**Calculated band gap, work function and surface energy of films that contain indium**

We report here the band gap, work function and surface energy of 9 films that contain indium, as calculated at the PBE level in SIESTA.

```
crystal	crystal structure	film	band gap (eV)	work function (eV)	surface energy (J/m²)
Y2Sc2InN5(100)	C2/m	4.8 Å	0.000	2.62	2.77
YScIn2N4(010)	C2/m	5.0 Å	0.000	3.53	2.10
ZrTiInN(11-20)	P-6m2	6.4 Å	0.000	2.87	1.69
La3ScIn2(10-10)	P-3m1	4.8 Å	0.000	2.49	0.97
In2Ni(101)	I4/mcm	6.3 Å	0.000	4.00	0.79
YInAg(110)	I4mm	12.4 Å	0.000	3.17	0.76
LaZn2InAs(100)	P4/nmm	9.4 Å	0.000	3.77	0.71
InAg3(111)	Cu3Au type	7.3 Å	0.000	4.27	0.70
AlInSbN(11-20)	P3m1	5.9 Å	0.000	4.62	0.39
```

The highest surface energy in the table is that of Y2Sc2InN5(100) (2.77 J/m²), and the lowest is that of AlInSbN(11-20) (0.39 J/m²). In general, the work function tends to be smaller where the surface energy is higher. YScIn2N4(010) and La3ScIn2(10-10) depart from this pattern: with 2.10 J/m² against 0.97 J/m², YScIn2N4(010) has the higher surface energy, yet its work function of 3.53 eV is larger than the 2.49 eV found for La3ScIn2(10-10).